**A look at defect formation energy and density of states near the Fermi level in point defects in crystals that contain titanium**

For 7 point defects in crystals that contain titanium, we calculated the defect formation energy and density of states near the Fermi level. The calculations used r2SCAN+rVV10 and were carried out in VASP.

```
crystal      crystal structure                                      defect  defect formation energy (eV)  DOS within 0.4 eV of the Fermi level (states/eV per atom)
TiMoSe2S2                 P3m1           Mo interstitial, cell of 25 atoms                         -0.84                                                      0.367
TiMo3Se4S4                Pmm2  Mo vacancy (site 1 of 3), cell of 23 atoms                          2.90                                                      0.140
TiMnSe3                     Cm                Ti vacancy, cell of 29 atoms                          3.16                                                      0.357
TiMoTe4                  P-6m2                Mo vacancy, cell of 23 atoms                          3.31                                                      0.596
TiMo3Te6Se2               P3m1  Mo vacancy (site 3 of 3), cell of 35 atoms                          3.75                                                      0.436
Ti4ZnPbN2                P-6m2                 N vacancy, cell of 31 atoms                          4.83                                                      0.602
ZrTiSe2S2                P-3m1                Zr vacancy, cell of 23 atoms                          7.76                                                      0.439
```

As a rule, the defect formation energy is higher where the density of states near the Fermi level is higher. Compare the Mo interstitial in TiMoSe2S2 with the Mo vacancy in TiMo3Se4S4. The density of states near the Fermi level is 0.367 states/eV per atom for the Mo interstitial in TiMoSe2S2 and 0.140 states/eV per atom for the Mo vacancy in TiMo3Se4S4. The defect formation energy is -0.84 eV for the Mo interstitial in TiMoSe2S2 and 2.90 eV for the Mo vacancy in TiMo3Se4S4. So the Mo interstitial in TiMoSe2S2 has the higher density of states near the Fermi level but the lower defect formation energy.

The N vacancy in Ti4ZnPbN2 has the highest density of states near the Fermi level in the table. The lowest belongs to the Mo vacancy in TiMo3Se4S4. The mean density of states near the Fermi level comes to 0.315 states/eV per atom for the 3 crystals that contain sulfur. It comes to 0.498 states/eV per atom for all the others. A similar density of states near the Fermi level does not guarantee a similar defect formation energy. The Mo vacancy in TiMo3Te6Se2 and the Zr vacancy in ZrTiSe2S2 show this, with density of states near the Fermi level values of 0.436 states/eV per atom and 0.439 states/eV per atom but defect formation energy values of 3.75 eV and 7.76 eV. All defects here are neutral. Their energies assume that atoms are exchanged with the pure elements.